For this exercise we take 9 films with (010) faces and tabulate their mean nearest-neighbour distance and surface energy. Every value was calculated with PBE, using GPAW.

```json
[
  {"crystal": "YGe(010)", "crystal structure": "Cmcm", "film": "5.4 Å", "mean nearest-neighbour distance (Å)": 2.89, "surface energy (J/m²)": 1.0},
  {"crystal": "NbTe2(010)", "crystal structure": "C2/m", "film": "3.6 Å", "mean nearest-neighbour distance (Å)": 2.69, "surface energy (J/m²)": 0.4},
  {"crystal": "Ti2SiTe6(010)", "crystal structure": "C2/m", "film": "5.4 Å", "mean nearest-neighbour distance (Å)": 2.65, "surface energy (J/m²)": 0.5},
  {"crystal": "MoGe2(010)", "crystal structure": "Pnma", "film": "7.0 Å", "mean nearest-neighbour distance (Å)": 2.57, "surface energy (J/m²)": 1.7},
  {"crystal": "Ge3TeSeS(010)", "crystal structure": "Cm", "film": "4.0 Å", "mean nearest-neighbour distance (Å)": 2.54, "surface energy (J/m²)": 0.2},
  {"crystal": "TaNbP4(010)", "crystal structure": "Cm", "film": "9.9 Å", "mean nearest-neighbour distance (Å)": 2.42, "surface energy (J/m²)": 1.9},
  {"crystal": "Ni2SiGe(010)", "crystal structure": "Pmc2_1", "film": "11.5 Å", "mean nearest-neighbour distance (Å)": 2.31, "surface energy (J/m²)": 1.9},
  {"crystal": "TiTa4WC6(010)", "crystal structure": "C2/m", "film": "14.1 Å", "mean nearest-neighbour distance (Å)": 2.16, "surface energy (J/m²)": 3.3},
  {"crystal": "ZnSiN2(010)", "crystal structure": "Pna2_1", "film": "15.8 Å", "mean nearest-neighbour distance (Å)": 1.81, "surface energy (J/m²)": 1.9}
]
```

The surface energy is highest for TiTa4WC6(010) (3.3 J/m²) and lowest for Ge3TeSeS(010) (0.2 J/m²). Crystals with a higher surface energy tend, on the whole, to have a smaller mean nearest-neighbour distance. This does not hold for every pair. Although the surface energy of YGe(010) (1.0 J/m²) is higher than that of Ge3TeSeS(010) (0.2 J/m²), the mean nearest-neighbour distance of YGe(010) is larger: 2.89 Å against 2.54 Å. Taking the 3 crystals that contain tellurium on their own, we find a mean surface energy of 0.4 J/m². For the remainder the mean is 1.9 J/m².